## Point defects in crystals that contain sulfur: distance to the site's neighbours and change in volume per atom

Below are 20 point defects in crystals that contain sulfur, each with its distance to the site's neighbours and change in volume per atom as calculated with PET-MAD-S 1.6+D3(BJ) in UPET 0.3.1.

\begin{tabular}{lrrrr}
\hline
crystal & crystal structure & defect & mean distance to neighbours (Å) & change in volume (\%) \\
\hline
AlAgS2 & P3m1 & 25\% Ge & 2.490 & 1.279 \\
Cu2ZnSnS4 & I-4 & Cd-doped, cell of 32 atoms & 2.506 & 2.530 \\
In4TeSe2S & P3m1 & Zn-doped, cell of 32 atoms & 2.525 & -1.408 \\
GeSeS & P3m1 & As-doped, cell of 27 atoms & 2.503 & -0.261 \\
Pt3Se4S2 & C2/m & Cl-doped, cell of 27 atoms & 2.570 & 0.533 \\
HfSnS4 & P2/m & La-doped, +1.5\% biaxial strain in the (100) plane, cell of 24 atoms & 2.834 & 1.207 \\
Sb4Se3S3 & P2\_1/m & 12.5\% Cd & 2.767 & -1.943 \\
HfSeS & P2\_1/m & Cl-doped, cell of 24 atoms & 2.692 & 0.047 \\
WS2 & P6\_3/mmc & Mo-doped, +2.4\% biaxial strain in the (0001) plane, cell of 24 atoms & 2.425 & -0.088 \\
ZrTiSe2S2 & P3m1 & 12.5\% As, −3\% biaxial strain in the (0001) plane & 2.679 & -0.807 \\
ZrHf3Se4S4 & P3m1 & Cl-doped, cell of 36 atoms & 2.710 & 0.185 \\
CuBiSCl2 & Cmcm & 25\% Zn & 2.337 & 2.861 \\
HfS2 & CdI2 type & Sn-doped, cell of 27 atoms & 2.566 & 0.444 \\
Sn2SeS3 & P3m1 & 16.7\% I & 3.084 & 5.699 \\
In2SeS & R3m & 14.3\% Cl & 2.676 & -0.099 \\
Sn4Se5S3 & Cm & In-doped, cell of 24 atoms & 2.682 & -0.651 \\
PtSnS4 & P2/m & 25\% As, −2.25\% biaxial strain in the (001) plane & 2.666 & 3.631 \\
RbLuSO & R3m & I-doped, cell of 28 atoms & 3.010 & 3.233 \\
BiSBr & Pnma & I-doped, cell of 24 atoms & 3.083 & 4.119 \\
CdHgTeS & R3m & P-doped, cell of 28 atoms & 2.471 & -0.407 \\
\hline
\end{tabular}

- The distance to the site's neighbours and the change in volume per atom vary here without any clear connection.
- The distance to the site's neighbours ranges from 2.337 Å for CuBiSCl2 with 25% Zn up to 3.084 Å for Sn2SeS3 with 16.7% I.
- ZrTiSe2S2 with 12.5% As and PtSnS4 with 25% As have nearly the same distance to the site's neighbours, 2.679 Å and 2.666 Å, but clearly different changes in volume per atom: -0.807 % against 3.631 %.